## Crystals of space group Fmm2: band gap, lattice parameter c and formation energy

This log entry collects the band gap, lattice parameter c and formation energy of 7 crystals of space group Fmm2, calculated at the PBEsol level in the unnamed plane-wave code.

| crystal | band gap (eV) | c (Å) | formation energy (eV/atom) |
|---|---|---|---|
| Ba2CaTi4PbO12 | 2.239 | 11.28 | -3.000 |
| CuAg6Pd5Sn4 | 0.000 | 9.82 | -0.235 |
| Ca2Ti2SO5 | 2.285 | 9.09 | -2.947 |
| Ca2Ti2S5O | 0.000 | 9.03 | -1.816 |
| Ca2Zr2S3O3 | 1.295 | 7.92 | -2.536 |
| Ca2Hf2S3O3 | 1.561 | 7.88 | -2.558 |
| Ca2Ti2S3O3 | 0.438 | 7.75 | -2.380 |

Looking down the lattice parameter c column, the values run from 7.75 Å for Ca2Ti2S3O3 to 11.28 Å for Ba2CaTi4PbO12. Plotted against each other, lattice parameter c and formation energy scatter without a clear trend in this set.

Although Ca2Ti2SO5 and Ca2Ti2S5O hardly differ in lattice parameter c (9.09 Å versus 9.03 Å), their formation energy values, -2.947 eV/atom and -1.816 eV/atom, are clearly different. No steady trend in lattice parameter c appears down the group, as the series Ca2Ti2S3O3 7.75 Å, Ca2Zr2S3O3 7.92 Å, Ca2Hf2S3O3 7.88 Å shows. Caveat: calculations of this kind say nothing about whether each of these crystals can be made. Some exist only on paper.